Computed band gap and ionisation energy of selected films that contain germanium

For 12 films that contain germanium, the band gap and ionisation energy were calculated with LDA using CP2K 2026.2, and the results are collected in the table below. Structural relaxation was done beforehand, with PBEsol.

| crystal | crystal structure | film | band gap (eV) | ionisation energy (eV) |
|---|---|---|---|---|
| SiGeO4(001) | P2_1 | 7.0 Å | 2.7 | 8.188 |
| SiGeN2O(001) | P2_1 | 4.8 Å | 2.6 | 6.881 |
| PbGeO3(001) | C2/m | 13.4 Å | 1.2 | 5.720 |
| Si5Ge3C2(100) | Imm2 | 3.5 Å | 0.7 | 5.158 |
| Ge3TeSeS(010) | Cm | 4.0 Å | 1.0 | 5.038 |
| Si2Ge5C(11-20) | P3m1 | 3.8 Å | 0.6 | 5.000 |
| ZrGeTe4(110) | Cmc2_1 | 7.7 Å | 0.5 | 4.981 |
| HgGeS(11-20) | – | 9 Å, Ge at the surface | 0.4 | 4.938 |
| Ge4SnTe3Se2(010) | Cm | 6.2 Å | 0.5 | 4.921 |
| SiGe2Sn(11-20) | P3m1 | 6.2 Å, H-capped | 1.8 | 4.883 |
| SiGe2C(11-20) | P3m1 | 3.5 Å | 0.4 | 4.840 |
| Si3GeSnC3(11-20) | R3m | 6.7 Å | 0.2 | 4.661 |

Of the crystals in the table, SiGeO4(001) has the largest band gap (2.7 eV) and Si3GeSnC3(11-20) the smallest band gap (0.2 eV). There is a general tendency for the ionisation energy to rise with the band gap: a larger band gap mostly goes with a higher ionisation energy. SiGe2Sn(11-20) and Si2Ge5C(11-20) go against this tendency. The band gap is larger for SiGe2Sn(11-20) (1.8 eV) than for Si2Ge5C(11-20) (0.6 eV), whereas the ionisation energy of SiGe2Sn(11-20), 4.883 eV, is lower than that of Si2Ge5C(11-20), 5.000 eV. Of the crystals in the table, 3 contain oxygen. Their mean band gap is 2.2 eV, whereas that of the rest is 0.7 eV.